Below are the change in volume per atom and maximum atomic spin moment of 12 point defects in crystals that contain oxygen, each obtained from an r2SCAN calculation in the unnamed code.

```
crystal    crystal structure                      defect  change in volume (%)  max. spin moment of an atom (μB)
HfSiO4              I4_1/amd                     12.5% V                −1.362                             0.967
LaNiO3                  R-3c  Sr-doped, cell of 40 atoms                −0.697                             0.926
Zn4SiSnO8              F-43m   N-doped, cell of 56 atoms                 0.060                             0.395
Li2TaNbO6                 R3  Hf-doped, cell of 40 atoms                 1.101                             0.155
MgZn2O3                 Pmm2                    6.25% Ag                 1.225                             0.279
SrO2                    Cmcm   K-doped, cell of 36 atoms                 1.300                             0.184
SiO2                  P3_221                    8.33% Li                 1.450                             0.669
YAlO3                   Pnma  Zn-doped, cell of 40 atoms                 1.659                             0.165
MgO2                    Pa-3                     3.12% B                 1.907                             0.141
ThHf2O6                P-31m                     16.7% N                 2.163                             0.661
BaAl2O4               P6_322                    8.33% Pb                 2.466                             0.196
VO2                 P4_2/mnm   C-doped, cell of 24 atoms                 2.514                             1.079
```

The change in volume per atom and the maximum atomic spin moment show no consistent connection here.